Gap between filled and empty levels and distance to the site's neighbours computed for a set of point defects in crystals that contain tantalum

We report the gap between filled and empty levels and distance to the site's neighbours of 11 point defects in crystals that contain tantalum. All values were computed with PBEsol in the unnamed plane-wave code.

| crystal | crystal structure | defect | gap between filled and empty levels (eV) | mean distance to neighbours (Å) |
|---|---|---|---|---|
| LiTaO3 | R3c | In-doped, cell of 40 atoms | 0.09 | 2.123 |
| K2TaSbO6 | P4/mmm | 3.33% N | 0.23 | 2.013 |
| MgTiTa2O8 | P2 | Ru-doped, cell of 24 atoms | 0.44 | 1.950 |
| MgTa2O6 | P4_2/mnm | S-doped, cell of 36 atoms | 2.01 | 2.326 |
| LiTa2AgO6 | R3 | Mo-doped, cell of 40 atoms | 0.00 | 1.952 |
| Ta2O5 | Cmmm | 12.5% Pd | 0.00 | 1.963 |
| KTaO3 | cubic perovskite | 4.17% N | 0.00 | 2.014 |
| Ba5Ta4O15 | P-3m1 | As-doped, cell of 24 atoms | 0.00 | 2.512 |
| GdTaO4 | C2/c | F-doped, cell of 24 atoms | 0.00 | 2.079 |
| TaNbAl2N4O2 | P1 | C-doped, cell of 30 atoms | 0.57 | 2.022 |
| Ta2NiO6 | P4_2/mnm | Cr-doped, cell of 36 atoms | 0.00 | 2.002 |

In this set, the gap between filled and empty levels does not follow the distance to the site's neighbours in any clear way. At 2.512 Å, As-doped Ba5Ta4O15 shows the largest distance to the site's neighbours of the set. Ru-doped MgTiTa2O8 shows the smallest, with 1.950 Å.